## Maximum zone-centre phonon frequency without LO shift, mean nearest-neighbour distance, minimum optical phonon frequency and density across crystals of space group Immm

The 12 crystals of space group Immm in the table below are compared by their maximum zone-centre phonon frequency without LO shift, mean nearest-neighbour distance, minimum optical phonon frequency and density. Every entry is a calculated value, obtained with PET-MAD-S 1.6 as implemented in UPET.

| crystal | max. phonon at Γ, no LO shift (cm⁻¹) | mean nearest-neighbour distance (Å) | min. optical phonon at Γ (cm⁻¹) | density (g/cm³) |
|---|---|---|---|---|
| AuPd2 | 170 | 2.80 | 104.4 | 14.28 |
| Hf3Si4N7 | 751 | 1.96 | -581.9 | 9.02 |
| Pb7Se5S2 | 207 | 3.04 | -41.6 | 7.87 |
| Hg2SnS3 | 227 | 2.76 | -33.5 | 7.75 |
| TiNb4N5 | 612 | 2.16 | -34.1 | 7.74 |
| Y2In3N5 | 578 | 2.34 | 94.3 | 7.32 |
| Zr3CN2 | 551 | 2.31 | 165.7 | 6.97 |
| NbVSi2 | 391 | 2.51 | -85.7 | 5.76 |
| TiNbSi2 | 375 | 2.58 | -73.3 | 5.41 |
| Al2GaN3 | 649 | 2.02 | 195.1 | 5.32 |
| Ge3Se2S | 174 | 2.76 | -141.8 | 5.23 |
| Al2BN3 | 868 | 1.85 | -768.7 | 4.00 |

The spread in maximum zone-centre phonon frequency without LO shift is bounded by AuPd2, at 170 cm⁻¹, and Al2BN3, at 868 cm⁻¹. Broadly speaking, mean nearest-neighbour distance and maximum zone-centre phonon frequency without LO shift move in opposite directions in this table. The trend fails for Pb7Se5S2 against AuPd2: Pb7Se5S2 leads in mean nearest-neighbour distance (3.04 Å against 2.80 Å), but its maximum zone-centre phonon frequency without LO shift is higher (207 cm⁻¹ against 170 cm⁻¹). Averaged over the 6 crystals that contain nitrogen, the maximum zone-centre phonon frequency without LO shift is 668 cm⁻¹. For the remainder, the average is 257 cm⁻¹.

Where the table lists a negative phonon frequency, the value is in fact imaginary. The structure in this form is therefore not stable.